### Volume per atom and density computed for crystals that contain scandium

Listed below are 15 crystals that contain scandium with their volume per atom and density, as calculated with PET-MAD-S 1.6 in UPET 0.3.1.

```
crystal             volume per atom (Å³)  density (g/cm³)
MgSc2Se4 (spinel)                 24.927            4.093
YSc2Al2N5 (I4mm)                  11.223            4.480
CaScTlN2 (R3m)                    16.014            6.583
ScGaN2 (P4/mmm)                   10.509            5.636
YSc4AlN6 (C2/m)                   11.428            4.598
LaScAlN3 (P3m1)                   12.342            5.670
Sc3AlC (Pm-3m)                    18.218            3.169
Ba2SrSc2S6 (I4mm)                 27.249            3.571
YSc3InN5 (R3m)                    12.176            5.573
YSc2GaN4 (Cm)                     11.698            5.404
Sc2AlIn2N5 (Imm2)                 11.251            6.148
Sc2GeSe (R-3m)                    20.870            4.804
Y2Sc5InN8 (P4/mmm)                12.391            5.272
ScInAg2 (Heusler)                 19.159            8.136
YSc2AlN4 (C2)                     11.508            4.723
```

The volume per atom of a crystal here gave no useful indication of its density. The relation used was that density equals mean atomic mass over volume per atom. For masses in u and volumes in Å³, this ratio was multiplied by 1.6605 to obtain g/cm³.